The table lists the density of states near the Fermi level, mean nearest-neighbour distance and density of 10 crystals that contain palladium, calculated with r2SCAN in VASP 6.6.1.

```json
[
  {"crystal": "MgPd3", "structure": "I4/mmm", "DOS within 0.2 eV of the Fermi level (states/eV per atom)": 0.82, "mean nearest-neighbour distance (Å)": 2.77, "density (g/cm³)": 9.4},
  {"crystal": "Fe3PdN", "structure": "Pm-3m", "DOS within 0.2 eV of the Fermi level (states/eV per atom)": 0.64, "mean nearest-neighbour distance (Å)": 2.09, "density (g/cm³)": 8.4},
  {"crystal": "PdO", "structure": "rock salt", "DOS within 0.2 eV of the Fermi level (states/eV per atom)": 0.62, "mean nearest-neighbour distance (Å)": 2.25, "density (g/cm³)": 9.0},
  {"crystal": "PdMoGe", "structure": "P4/nmm", "DOS within 0.2 eV of the Fermi level (states/eV per atom)": 0.61, "mean nearest-neighbour distance (Å)": 2.59, "density (g/cm³)": 9.6},
  {"crystal": "SrPd2BiP", "structure": "I4mm", "DOS within 0.2 eV of the Fermi level (states/eV per atom)": 0.42, "mean nearest-neighbour distance (Å)": 2.67, "density (g/cm³)": 8.2},
  {"crystal": "NbPdW2Si5", "structure": "Cm", "DOS within 0.2 eV of the Fermi level (states/eV per atom)": 0.41, "mean nearest-neighbour distance (Å)": 2.58, "density (g/cm³)": 9.2},
  {"crystal": "NiCuPdSn", "structure": "Pmmm", "DOS within 0.2 eV of the Fermi level (states/eV per atom)": 0.41, "mean nearest-neighbour distance (Å)": 2.67, "density (g/cm³)": 10.1},
  {"crystal": "NiPdSi2", "structure": "Pmc2_1", "DOS within 0.2 eV of the Fermi level (states/eV per atom)": 0.27, "mean nearest-neighbour distance (Å)": 2.33, "density (g/cm³)": 6.9},
  {"crystal": "Co2CuPdO4", "structure": "P2/m", "DOS within 0.2 eV of the Fermi level (states/eV per atom)": 0.25, "mean nearest-neighbour distance (Å)": 1.90, "density (g/cm³)": 7.3},
  {"crystal": "CdPd", "structure": "P4/mmm", "DOS within 0.2 eV of the Fermi level (states/eV per atom)": 0.25, "mean nearest-neighbour distance (Å)": 2.83, "density (g/cm³)": 10.7}
]
```

Where the mean nearest-neighbour distance is larger, the density tends to be higher as well. An exception: SrPd2BiP has a larger mean nearest-neighbour distance than NbPdW2Si5 (2.67 Å against 2.58 Å), and still its density of 8.2 g/cm³ is lower than that of NbPdW2Si5, 9.2 g/cm³. Of these, CdPd has the highest density (10.7 g/cm³) and NiPdSi2 the lowest density (6.9 g/cm³).